Calculated maximum gap near the Fermi level and defect formation energy of aluminium vacancies

For 10 aluminium vacancies, the maximum gap near the Fermi level and defect formation energy were calculated with PBE in ABINIT 10.8.3. The values are collected in the following table.

| crystal | crystal structure | defect | max. gap near the Fermi level (eV) | defect formation energy (eV) |
|---|---|---|---|---|
| ScAlSb2 | R3m | Al vacancy, cell of 27 atoms | 0.485 | 2.789 |
| Al5CuS8 | F-43m | Al vacancy (6-fold site), cell of 27 atoms | 1.614 | 4.902 |
| ZnAl2S4 | spinel | Al vacancy, cell of 27 atoms | 2.073 | 6.216 |
| AlBN2 | P-4m2 | Al vacancy, cell of 31 atoms | 2.660 | 6.486 |
| AlH3 | Fd-3m | Al vacancy, cell of 63 atoms | 2.048 | 7.469 |
| Al3GaB2N6 | Cm | Al vacancy (site 2 of 3), cell of 35 atoms | 2.113 | 7.469 |
| ScAlN2 | C2/m | Al vacancy, +1% biaxial strain in the (11-20) plane, cell of 35 atoms | 1.158 | 7.563 |
| AlInO3 | R3c | Al vacancy, cell of 39 atoms | 2.241 | 11.748 |
| Mg2Al3GaO8 | C2/m | Al vacancy (4-fold site), cell of 27 atoms | 3.000 | 11.886 |
| AlF3 | ReO3 type | Al vacancy, cell of 31 atoms | 7.150 | 17.590 |

The maximum gap near the Fermi level ranges from 0.485 eV for the Al vacancy in ScAlSb2 to 7.150 eV for the Al vacancy in AlF3. The table shows a tendency for the defect formation energy to be higher in crystals whose maximum gap near the Fermi level is larger. One counterexample is the Al vacancy in ZnAl2S4, whose maximum gap near the Fermi level of 2.073 eV is larger than that of the Al vacancy in ScAlN2 (1.158 eV). Its defect formation energy of 6.216 eV is nevertheless lower than the 7.563 eV found for the Al vacancy in ScAlN2. All defects are treated as neutral, with energies given for atoms exchanged with the pure elements.